# Effective hole mass, mean nearest-neighbour distance and minimum direct gap for a set of crystals of space group R32

This table lists the effective hole mass, mean nearest-neighbour distance and minimum direct gap of 7 crystals of space group R32. All values were calculated with r2SCAN in the unnamed plane-wave code.

| crystal | hole mass (mₑ) | mean nearest-neighbour distance (Å) | minimum direct gap (eV) |
|---|---|---|---|
| CaZrAl2O6 | 1.01 | 1.9325 | 4.3 |
| BaTiAl2O6 | 1.02 | 1.9188 | 2.0 |
| BaZrAl2O6 | 1.05 | 1.9957 | 3.6 |
| BaHfAl2O6 | 1.06 | 1.9934 | 3.8 |
| ZrAl2PbO6 | 1.29 | 1.9725 | 3.1 |
| La2ZrPbO6 | 2.23 | 2.1812 | 2.1 |
| Sc2ZrPbO6 | 3.00 | 2.0535 | 2.8 |

Across the table, a larger effective hole mass tends to go with a larger mean nearest-neighbour distance. Compare ZrAl2PbO6 with BaZrAl2O6. Although ZrAl2PbO6 has the larger effective hole mass (1.29 mₑ, against 1.05 mₑ), its mean nearest-neighbour distance of 1.9725 Å is smaller than the 1.9957 Å of BaZrAl2O6. The mean nearest-neighbour distance ranges from 1.9188 Å for BaTiAl2O6 to 2.1812 Å for La2ZrPbO6.